Listed are 8 crystals of space group P31m with their lattice parameter c and minimum direct gap, as calculated with LDA in CP2K 2026.2.

```
crystal   c (Å)  minimum direct gap (eV)
AlGa5P6   6.287                      1.4
Zn5CdTe6  7.074                      1.2
Al5GaN6   4.987                      4.1
AlGa5N6   5.136                      2.4
AlGa5As6  6.534                      0.6
Si6GeC5   5.233                      1.5
AlGa5Sb6  7.049                      0.2
Si5GeC6   5.050                      2.3
```

The minimum direct gap is largest for Al5GaN6, at 4.1 eV, and smallest for AlGa5Sb6, at 0.2 eV. In most cases, the lattice parameter c decreases as the minimum direct gap increases. Against this tendency, Zn5CdTe6 has a larger minimum direct gap than AlGa5As6 (1.2 eV against 0.6 eV) and still a larger lattice parameter c (7.074 Å against 6.534 Å).